Calculated minimum optical phonon frequency and band gap of crystals that contain lanthanum

The following table gives calculated values for the minimum optical phonon frequency and band gap of 9 crystals that contain lanthanum. The calculations were carried out in Quantum ESPRESSO with LDA. Only the mean atomic mass is not a calculated quantity here, as it follows from the formula.

| crystal | min. optical phonon at Γ (cm⁻¹) | band gap (eV) | mean atomic mass (u) |
|---|---|---|---|
| LaClO (P4/nmm) | 124.6 | 3.846 | 63.5 |
| LaSc3N (Pm-3m) | 112.1 | 0.000 | 57.6 |
| La2O3 (P-3m1) | 108.7 | 3.751 | 65.2 |
| LaSc3C (Pm-3m) | 86.3 | 0.000 | 57.2 |
| LaYSc2O6 (Cm) | 72.5 | 3.197 | 41.4 |
| LaY (WC type) | 50.0 | 0.000 | 113.9 |
| LaSc3B (Pm-3m) | 41.4 | 0.000 | 56.9 |
| LaYAl2O6 (R32) | −94.7 | 4.534 | 37.8 |
| LaAlH6 (R-3m) | −235.6 | 2.257 | 21.5 |

The minimum optical phonon frequency ranges from −235.6 cm⁻¹ for LaAlH6 to 124.6 cm⁻¹ for LaClO. There is a general tendency for the mean atomic mass to be higher where the minimum optical phonon frequency is higher. The tendency does not hold for every pair. Compare LaSc3N and LaY: LaSc3N has the higher minimum optical phonon frequency (112.1 cm⁻¹ against 50.0 cm⁻¹), while its mean atomic mass is lower (57.6 u against 113.9 u). It is customary to report imaginary phonon frequencies as negative values, and the table follows that practice. A negative frequency therefore shows that the structure is not stable in this form.